Crystals that contain hydrogen compared by longitudinal speed of sound, transverse speed of sound and Poisson's ratio

The table lists the longitudinal speed of sound, transverse speed of sound and Poisson's ratio of 8 crystals that contain hydrogen, calculated with PBEsol+D3 in SIESTA.

```
crystal           longitudinal speed of sound (km/s)  transverse speed of sound (km/s)  Poisson's ratio
Ca4H7F (P-43m)                                  6.88                               4.1           0.2225
NaH (rock salt)                                 5.84                               3.7           0.1507
Ca4H3F5 (P-43m)                                 6.60                               3.7           0.2655
KNa3H4 (Pm-3m)                                  5.27                               3.3           0.1766
KNaH2 (P4/mmm)                                  5.00                               3.1           0.1931
K3NaH4 (Pm-3m)                                  4.58                               2.8           0.1936
KH (rock salt)                                  4.32                               2.7           0.1968
Rb4HCl3 (P4/mmm)                                3.08                               1.7           0.2781
```

The longitudinal speed of sound ranges from 3.08 km/s for Rb4HCl3 to 6.88 km/s for Ca4H7F. Crystals with a higher transverse speed of sound mostly have a higher longitudinal speed of sound.